### Crystals that contain caesium: band gaps

The band gaps of 11 crystals that contain caesium were calculated with r2SCAN, using GPAW, and are given in the table. The mean atomic mass column comes from the formula, not from the calculations.

| crystal | structure | mean atomic mass (u) | band gap (eV) |
|---|---|---|---|
| CsVMo2O8 | P-3m1 | 42 | 0.00 |
| CsKAgAuCl6 | F-43m | 69 | 0.00 |
| Cs3RbAu7Sn2 | R3m | 162 | 0.00 |
| CsGa7 | R-3m | 78 | 0.00 |
| CsO2 | I4/mmm | 55 | 0.00 |
| CsSb | P2_12_12_1 | 127 | 0.80 |
| Cs2SnI3Br3 | R3m | 112 | 0.94 |
| CsAgO | I4/mmm | 86 | 1.85 |
| CsFeMo2O8 | P-3m1 | 42 | 1.94 |
| Cs3RbAs4O8 | Pm | 57 | 4.24 |
| CsCl | CsCl type | 84 | 5.91 |

Sorting by band gap gives no clear trend in mean atomic mass.